Calculated volume per atom and net spin moment per atom of crystals of space group R-3m

We calculated the volume per atom and net spin moment per atom of 14 crystals of space group R-3m. The method was PBE+U, and the program was VASP. The calculations do not give the mean atomic mass. We obtain it from the formula.

| crystal | volume per atom (Å³) | net moment per atom (μB) | mean atomic mass (u) |
|---|---|---|---|
| GdTl2Pd9 | 18.6 | 0.58 | 127.0 |
| Gd2HfCu9 | 16.4 | 1.22 | 88.7 |
| LaGdNi7 | 14.7 | 0.66 | 78.6 |
| Cs2Mn3PbF12 | 18.1 | 0.72 | 48.1 |
| Cs2SrMn2F8 | 21.3 | 0.77 | 47.3 |
| Li2Co3BiO8 | 10.5 | 0.00 | 37.7 |
| Mn3CrCu4O8 | 12.0 | 0.94 | 37.4 |
| CoNiO2 | 9.5 | 0.25 | 37.4 |
| Li2Mn3BiO8 | 12.0 | 0.00 | 36.8 |
| Cs2LiV3F12 | 16.5 | 0.33 | 36.3 |
| MnCo6O8 | 10.3 | 0.20 | 35.8 |
| Na4VNi3O8 | 10.5 | 0.31 | 27.9 |
| SrMnC2O6 | 12.7 | 0.00 | 26.3 |
| RbLi6VO6 | 9.9 | 0.00 | 19.6 |

The table shows a trend. When the mean atomic mass is higher, the net spin moment per atom is mostly larger too. Among the departures from this tendency is Li2Co3BiO8. Its mean atomic mass of 37.7 u exceeds the 27.9 u of Na4VNi3O8, whereas its net spin moment per atom (0.00 μB) is smaller than the 0.31 μB found for Na4VNi3O8.

A calculated result does not mean the crystal can be made. Some of the crystals here are known only on paper.